Data for phosphorus vacancies: outward shift of the neighbours, maximum shift of a host atom and density of states near the Fermi level

Listed here are the outward shift of the neighbours, maximum shift of a host atom and density of states near the Fermi level of 14 phosphorus vacancies, each value calculated with PBEsol in the unnamed plane-wave code.

```
crystal,crystal structure,defect,mean outward shift of neighbours (Å),max. shift of a host atom (Å),DOS within 0.4 eV of the Fermi level (states/eV per atom)
Ta2WMoP4,Amm2,"P vacancy (next to 1 Mo, 4 Ta and 1 W), cell of 23 atoms",-0.001,0.1,0.45
MnNiP,P-62m,"P vacancy (next to 3 Mn and 6 Ni), cell of 26 atoms",-0.049,0.1,0.63
WP2,C2/m,"P vacancy (8-fold site), cell of 35 atoms",0.000,0.1,0.38
TiP,rock salt,"P vacancy, cell of 31 atoms",0.143,0.1,0.63
LiNi2P2,I4/mmm,"P vacancy, cell of 24 atoms",0.007,0.2,0.53
GaInP2,R-3m,"P vacancy, cell of 27 atoms",0.171,0.2,0.34
Sc7P3,P6_3mc,"P vacancy, cell of 39 atoms",-0.014,0.2,1.07
SrZrNi4P4,C2/m,"P vacancy (site 1 of 2), cell of 29 atoms",0.100,0.4,0.45
AlGaPN,R3m,"P vacancy, cell of 51 atoms",0.193,0.5,0.12
InSnPBr,R3m,"P vacancy, cell of 27 atoms",-0.148,0.6,0.31
In4SbPN2,Cm,"P vacancy, cell of 31 atoms",-0.284,0.6,0.17
CaZnNiP2,I-4m2,"P vacancy, cell of 24 atoms",-0.216,0.7,0.39
NiAsP,Pca2_1,"P vacancy, cell of 23 atoms",-0.222,1.0,0.29
In2SbP,R3m,"P vacancy, cell of 27 atoms",-0.385,1.5,0.28
```

As a rule, the density of states near the Fermi level falls as the maximum shift of a host atom rises in this table, though not in every case. One deviation concerns the P vacancy in LiNi2P2 and the P vacancy in WP2: with 0.2 Å against 0.1 Å, the P vacancy in LiNi2P2 has the larger maximum shift of a host atom, yet its density of states near the Fermi level, 0.53 states/eV per atom, is higher than the 0.38 states/eV per atom of the P vacancy in WP2. In this table the highest density of states near the Fermi level belongs to the P vacancy in Sc7P3, with 1.07 states/eV per atom, and the lowest density of states near the Fermi level to the P vacancy in AlGaPN, with 0.12 states/eV per atom.